Below you'll find Fermi velocity and mean nearest-neighbour distance for 7 crystals of two elements. These are calculated values (r2SCAN+D3(BJ), run in the unnamed plane-wave code).

| crystal | structure | mean Fermi velocity (×10⁵ m/s) | mean nearest-neighbour distance (Å) |
|---|---|---|---|
| YCl | P-3m1 | 2.0 | 2.76 |
| TiSe2 | R-3m | 3.6 | 2.55 |
| ScB2 | P6/mmm | 6.3 | 2.04 |
| MoN | WC type | 6.5 | 2.17 |
| TiSi2 | Immm | 6.9 | 2.61 |
| NbB2 | P6/mmm | 8.7 | 2.00 |
| Cu3Au | I4/mmm | 10.9 | 2.62 |

The Fermi velocity and the mean nearest-neighbour distance don't appear to be related in any obvious way here. At the top end for mean nearest-neighbour distance is YCl with 2.76 Å. At the bottom is NbB2 with 2.00 Å.